The following table holds results for 10 sheets that contain molybdenum, namely their electron affinity, ionisation energy and minimum direct gap. These were computed with PBE in CP2K. The crystal structures used here were relaxed beforehand with PBE+D3(BJ).

| crystal | form | electron affinity (eV) | ionisation energy (eV) | minimum direct gap (eV) |
|---|---|---|---|---|
| CdMoTeO6 | single layer | 5.0 | 8.3 | 3.3 |
| WMoO4 | single layer | 5.4 | 6.6 | 1.8 |
| WMo2S6 | single layer | 4.1 | 5.8 | 1.7 |
| W2MoS6 | single layer | 3.9 | 5.8 | 1.8 |
| MoS2 | 2 layers | 4.2 | 5.4 | 1.8 |
| WMoS4 | 3 layers | 4.2 | 5.2 | 1.6 |
| MoSe2 | 2 layers | 4.0 | 5.1 | 1.5 |
| WMoSe4 | 2 layers | 3.8 | 5.0 | 1.3 |
| WMoTe4 | 2 layers | 3.7 | 4.7 | 1.0 |
| WMoTeSe3 | 2 layers | 3.6 | 4.5 | 1.2 |

Looking at the ionisation energy column, CdMoTeO6 comes out on top with 8.3 eV and WMoTeSe3 at the bottom with 4.5 eV. In this table, a higher ionisation energy mostly goes along with a larger minimum direct gap. One exception is WMo2S6 compared with MoS2: its ionisation energy is higher, 5.8 eV against 5.4 eV, but its minimum direct gap of 1.7 eV is smaller than the 1.8 eV of MoS2. Taken together, the 3 crystals in the table that contain selenium have a mean ionisation energy of 4.9 eV. For the other crystals, the mean is 6.0 eV.